Calculated values of Young's modulus, Poisson's ratio and formation energy for crystals that contain scandium

The Young's modulus, Poisson's ratio and formation energy shown in the table for 12 crystals that contain scandium are not measured but computed, using MACE-MPA-0+D3(BJ) as implemented in MACE.

```
crystal              Young's modulus (GPa)  Poisson's ratio  formation energy (eV/atom)
Sc2CdO4 (spinel)                     136.6           0.3419                      −3.038
LaScIn2O6 (P-3m1)                    130.1           0.3509                      −2.645
LuScO3 (C2/m)                        129.4           0.3549                      −3.776
MgSc4ZnO8 (F-43m)                    188.2           0.3033                      −3.309
ScZn2Al2InO8 (C2/m)                  199.5           0.3073                      −2.557
Mg2ScGa3O8 (Cm)                      158.3           0.3367                      −2.575
Lu2ScAlO6 (P-6m2)                    202.5           0.3023                      −3.684
Sc2AlGaO6 (R-3)                      213.2           0.2686                      −3.125
ScInCu2O4 (P312)                      94.2           0.3795                      −1.867
ScIn2Cu3O6 (C2/m)                     91.4           0.3802                      −1.661
Sc2ZnO4 (spinel)                     188.9           0.3141                      −3.116
ScAl2Ga2In3O12 (R3)                  219.4           0.2873                      −2.441
```

Of all the crystals in the table, ScIn2Cu3O6 has the highest Poisson's ratio, at 0.3802, whereas Sc2AlGaO6 has the lowest Poisson's ratio, at 0.2686. On the whole, the Poisson's ratio and the Young's modulus move in opposite directions: where the Poisson's ratio is higher, the Young's modulus is mostly lower, with some exceptions. Compare ScZn2Al2InO8 with MgSc4ZnO8: ScZn2Al2InO8 has the higher Poisson's ratio, 0.3073 against 0.3033, while its Young's modulus of 199.5 GPa is higher than the 188.2 GPa of MgSc4ZnO8. Grouping the table in two, the 4 crystals that contain aluminium reach a mean Poisson's ratio of 0.2914, and the other crystals one of 0.3452.